### Results for crystals that contain zinc: band gaps

The following table holds band gaps of 6 crystals that contain zinc, as computed with PBEsol+D3(BJ) in PySCF. We take structures that were relaxed beforehand with PBE+D3(BJ), not with the method of these calculations. Unlike the other columns, the mean atomic mass is read off the formula rather than computed.

| crystal | structure | mean atomic mass (u) | band gap (eV) |
|---|---|---|---|
| Zn2BrCl3 | P3m1 | 53 | 3.055 |
| ZnCdBrCl3 | P3m1 | 61 | 2.889 |
| ZnSe | zinc blende | 72 | 1.159 |
| ZnSe | wurtzite | 72 | 1.194 |
| ZnSe | P4/nmm | 72 | 1.483 |
| ZnSe | NiAs type | 72 | 0.000 |

Among these crystals, Zn2BrCl3 shows the largest band gap (3.055 eV), while ZnSe (NiAs type) shows the smallest (0.000 eV). The table shows the band gap mostly running against the mean atomic mass: higher mean atomic mass, smaller band gap.